Films with (11-20) faces: surface energy, minimum direct gap and ionisation energy

Calculated values of the surface energy, minimum direct gap and ionisation energy are reported here for 10 films with (11-20) faces. All calculations used LDA as implemented in Quantum ESPRESSO.

```
crystal             crystal structure    film  surface energy (J/m²)  minimum direct gap (eV)  ionisation energy (eV)
NaSnP(11-20)                   P6_3mc   7.7 Å                    0.7                     1.00                   3.906
RbLiO(11-20)                 P6_3/mmc   6.8 Å                    0.6                     1.16                   2.292
InAlN2(11-20)                    P3m1   6.6 Å                    1.7                     1.16                   5.698
ZnSiN2(11-20)                     R3m   9.1 Å                    1.4                     1.23                   5.653
MgZn2O3(11-20)                   P3m1   9.6 Å                    1.3                     1.69                   5.919
Al2Ga2InAs5(11-20)                R3m   4.0 Å                    0.6                     1.80                   5.536
HgCdTe2(11-20)                   P3m1   4.5 Å                    0.3                     1.85                   5.497
NaAlSeS(11-20)                    R3m  12.6 Å                    0.6                     1.86                   5.074
RbScO2(11-20)                    R-3m   4.8 Å                    1.2                     2.09                   3.723
ScAlO3(11-20)                     R3c   7.5 Å                    1.8                     3.73                   6.870
```

The highest ionisation energy in the table belongs to ScAlO3(11-20) (6.870 eV). The lowest belongs to RbLiO(11-20) (2.292 eV). In general, the ionisation energy is higher where the surface energy is higher, although the trend is not strict. The tendency does not hold for RbScO2(11-20) and Al2Ga2InAs5(11-20). Although RbScO2(11-20) has a higher surface energy (1.2 J/m², against 0.6 J/m² for Al2Ga2InAs5(11-20)), its ionisation energy of 3.723 eV is lower than the 5.536 eV of Al2Ga2InAs5(11-20). Of the crystals listed, 4 contain aluminium. Their mean ionisation energy is 5.795 eV, while that of the others is 4.498 eV.